# A table of crystals with the wurtzite structure with their effective electron mass and minimum direct gap

Below are the effective electron mass and minimum direct gap of 11 crystals with the wurtzite structure. We calculated them with WC, using FLEUR MaX-R8.1. Before these calculations, each crystal structure had been relaxed with PBEsol. One column is different: the mean atomic mass is taken from the formula, not from the calculations.

```
crystal  electron mass (mₑ)  minimum direct gap (eV)  mean atomic mass (u)
BN                     0.41                      8.2                    12
BeS                    0.41                      5.0                    21
LiBr                   0.39                      4.8                    43
AlN                    0.30                      4.1                    20
SiC                    0.35                      3.9                    20
GeC                    0.33                      2.8                    42
MgTe                   0.17                      2.4                    76
ZnS                    0.17                      2.1                    49
GaN                    0.17                      1.9                    42
ZnO                    0.13                      0.7                    41
CdSe                   0.05                      0.5                    96
```

Here minimum direct gap and effective electron mass mostly rise together. A larger minimum direct gap usually comes with a larger effective electron mass. Compare AlN and SiC. AlN has the larger minimum direct gap, 4.1 eV against 3.9 eV. But its effective electron mass, 0.30 mₑ, is smaller than the 0.35 mₑ of SiC. The series BN 0.41 mₑ, AlN 0.30 mₑ, GaN 0.17 mₑ changes one element at a time, down a single group. The effective electron mass drops steadily along it.